# Ionisation energy and electron affinity of films that contain scandium

Take 12 films that contain scandium. Their ionisation energy and electron affinity were worked out with LDA in CP2K, and that is what the table shows. The starting point is a set of structures relaxed with PBEsol, a different method from the one behind these results.

\begin{tabular}{lrrrr}
\hline
crystal & crystal structure & film & ionisation energy (eV) & electron affinity (eV) \\
\hline
Sc2O3(0001) & P-3m1 & 22.2 Å & 7.290 & 3.768 \\
LaYSc2O6(010) & Cm & 6.9 Å & 4.770 & 2.050 \\
ScInO3(100) & C2/m & 11.5 Å & 6.515 & 4.574 \\
Sc3Ga2N5(110) & I4/mmm & 6.6 Å & 4.322 & 3.550 \\
Y2ScAlO6(11-20) & P-6m2 & 3.5 Å & 6.249 & 2.724 \\
ScAlO3(100) & C2/m & 18.5 Å & 6.784 & 2.727 \\
ScN(110) & rock salt & 12.7 Å & 3.619 & 3.581 \\
YScAlN3(11-20) & P3m1 & 9.5 Å & 3.469 & 2.610 \\
La2ScInO6(010) & P2\_1/c & 5.7 Å & 5.230 & 2.370 \\
ScAlIn2As4(11-20) & P3m1 & 6.3 Å & 5.080 & 4.192 \\
YScN2(110) & P4/mmm & 7.0 Å & 3.522 & 3.496 \\
ScInN2(001) & I4\_1/amd & 6.8 Å & 4.222 & 4.139 \\
\hline
\end{tabular}

ScInO3(100) comes out with the largest electron affinity in the table, 4.574 eV, while LaYSc2O6(010) has the smallest, 2.050 eV. Sorting by ionisation energy leaves the electron affinities scattered, so for this set there is no clear link between them. Averaged over the 4 crystals that contain yttrium, the electron affinity is 2.720 eV. For the remaining ones it is 3.613 eV.